Crystals of space group Fm-3m that contain oxygen: net spin moment per atom, lattice parameter a, degree of spin polarisation near the Fermi level and density of states near the Fermi level

This table holds net spin moment per atom, lattice parameter a, degree of spin polarisation near the Fermi level and density of states near the Fermi level for 10 crystals of space group Fm-3m that contain oxygen, each obtained from PBE calculations run in the unnamed plane-wave code.

```json
[
  {"crystal": "KCa2OsO6", "net moment per atom (μB)": 0.051, "a (Å)": 8.468, "degree of spin polarisation (%)": 29, "DOS within 0.2 eV of the Fermi level (states/eV per atom)": 0.5},
  {"crystal": "Ba2NaRuO6", "net moment per atom (μB)": 0.069, "a (Å)": 8.327, "degree of spin polarisation (%)": 51, "DOS within 0.2 eV of the Fermi level (states/eV per atom)": 0.5},
  {"crystal": "Sr2MgReO6", "net moment per atom (μB)": 0.097, "a (Å)": 7.957, "degree of spin polarisation (%)": 76, "DOS within 0.2 eV of the Fermi level (states/eV per atom)": 0.4},
  {"crystal": "KHf2TiO6", "net moment per atom (μB)": 0.100, "a (Å)": 8.218, "degree of spin polarisation (%)": 95, "DOS within 0.2 eV of the Fermi level (states/eV per atom)": 0.4},
  {"crystal": "Ca2AgOsO6", "net moment per atom (μB)": 0.133, "a (Å)": 8.227, "degree of spin polarisation (%)": 64, "DOS within 0.2 eV of the Fermi level (states/eV per atom)": 0.7},
  {"crystal": "Sr2HfFeO6", "net moment per atom (μB)": 0.200, "a (Å)": 7.912, "degree of spin polarisation (%)": 100, "DOS within 0.2 eV of the Fermi level (states/eV per atom)": 0.4},
  {"crystal": "La2CoSnO6", "net moment per atom (μB)": 0.294, "a (Å)": 8.054, "degree of spin polarisation (%)": 84, "DOS within 0.2 eV of the Fermi level (states/eV per atom)": 0.6},
  {"crystal": "NaLaRu2O6", "net moment per atom (μB)": 0.328, "a (Å)": 7.845, "degree of spin polarisation (%)": 5, "DOS within 0.2 eV of the Fermi level (states/eV per atom)": 0.5},
  {"crystal": "Ba2FeMoO6", "net moment per atom (μB)": 0.400, "a (Å)": 8.127, "degree of spin polarisation (%)": 100, "DOS within 0.2 eV of the Fermi level (states/eV per atom)": 0.2},
  {"crystal": "Pr2ZrCoO6", "net moment per atom (μB)": 0.500, "a (Å)": 7.916, "degree of spin polarisation (%)": 99, "DOS within 0.2 eV of the Fermi level (states/eV per atom)": 1.7}
]
```

KCa2OsO6 has the largest lattice parameter a in the table, 8.468 Å, and NaLaRu2O6 the smallest, 7.845 Å. A larger lattice parameter a tends to go with a smaller net spin moment per atom in this set. Compare Ba2FeMoO6 with Sr2HfFeO6: lattice parameter an 8.127 Å and 7.912 Å, net spin moment per atom 0.400 μB and 0.200 μB. Here the larger lattice parameter a comes with the larger net spin moment per atom. Sr2HfFeO6 and Pr2ZrCoO6 have nearly the same lattice parameter a, 7.912 Å and 7.916 Å, but clearly different net spin moments per atom, 0.200 μB and 0.500 μB.